**Results for crystals of space group Pc: Young's modulus and formation energy**

Each of the 10 crystals of space group Pc in the table has been treated with PBEsol in VASP 6.6.1, and the Young's modulus and formation energy given there are the results of these calculations.

| crystal | Young's modulus (GPa) | formation energy (eV/atom) |
|---|---|---|
| Ag4TeSe | 41 | −0.03 |
| ZrGeO4 | 228 | −2.64 |
| SnSiO4 | 31 | −2.13 |
| Ta2AsP | 294 | −0.79 |
| HfWN2O2 | 304 | −1.89 |
| Ru2SnSeS2 | 201 | −0.44 |
| Mg2SiGeN4 | 237 | −1.01 |
| LuTaO4 | 183 | −3.29 |
| TaSbO4 | 125 | −2.25 |
| Pt2GeCO2 | 121 | −0.42 |

The formation energy ranges from −3.29 eV/atom for LuTaO4 to −0.03 eV/atom for Ag4TeSe. Ordering the crystals by Young's modulus does not bring any clear order into their values of formation energy.